## Crystals that contain silver: calculated formation energy and maximum atomic spin moment

Calculations with PBE in VASP supply the formation energy and maximum atomic spin moment of 7 crystals that contain silver, and the table collects the results. Unlike the other columns, the mean atomic mass is not computed from the calculations. It is fixed by the formula alone.

| crystal | mean atomic mass (u) | formation energy (eV/atom) | max. spin moment of an atom (μB) |
|---|---|---|---|
| Mn9Ag2IrN3 (P-3m1) | 63.0 | -0.119 | 3.15 |
| NdAgO2 (I4_1/amd) | 71.0 | -2.062 | 2.78 |
| Ti5V2Ag21 (P-3m1) | 93.1 | 0.254 | 2.65 |
| CoAg3 (P-6m2) | 95.6 | 0.249 | 1.84 |
| NiAgSb (Pna2_1) | 96.1 | 0.038 | 0.00 |
| CoAgPdPt (Pmmm) | 117.1 | 0.128 | 2.08 |
| Ni5Ag2Au8 (Pnnm) | 139.0 | 0.091 | 0.03 |

The table suggests that the mean atomic mass runs against the maximum atomic spin moment, so that a larger maximum atomic spin moment generally goes along with a lower mean atomic mass. Compare CoAgPdPt with CoAg3: CoAgPdPt has the larger maximum atomic spin moment, 2.08 μB against 1.84 μB, while its mean atomic mass of 117.1 u is higher than the 95.6 u of CoAg3. Of all the crystals in the table, Mn9Ag2IrN3 has the largest maximum atomic spin moment, at 3.15 μB, whereas NiAgSb has the smallest maximum atomic spin moment, at 0.00 μB.